### Comparison of crystals of space group Imm2 that contain phosphorus by mean nearest-neighbour distances

We calculated the mean nearest-neighbour distances for 13 crystals of space group Imm2 that contain phosphorus using MACE-MPA-0 in MACE, and the results are gathered in the table. Keep in mind that the mean atomic mass is simply worked out from the formula and is not an output of the calculations.

```
crystal,mean atomic mass (u),mean nearest-neighbour distance (Å)
NiSi2P3,34.6,2.1967
Al3Ga2P5,37.5,2.3800
Ga2BP3,40.5,2.1342
Al3Ga2As4P,55.1,2.4514
Ga2InP3,57.9,2.4185
Ga5SbP4,59.4,2.4090
Sn2Pb4P2O13,63.6,1.9342
Ga3As2P,65.0,2.4152
Ga2InAsP2,65.2,2.4483
Nb6AsP5,65.6,2.5220
In3AsP2,80.2,2.5966
In3SbP2,88.0,2.6199
In3Sb2P,103.2,2.6760
```

Looking down the table, you will see that a higher mean atomic mass mostly comes with a larger mean nearest-neighbour distance, although not in every case. Compare Al3Ga2P5 with Sn2Pb4P2O13. The mean nearest-neighbour distance is 2.3800 Å for Al3Ga2P5 and 1.9342 Å for Sn2Pb4P2O13, so Al3Ga2P5 has the larger mean nearest-neighbour distance. Even so, its mean atomic mass is lower: 37.5 u against 63.6 u. Of all entries, In3Sb2P has the largest mean nearest-neighbour distance (2.6760 Å) and Sn2Pb4P2O13 has the smallest mean nearest-neighbour distance (1.9342 Å).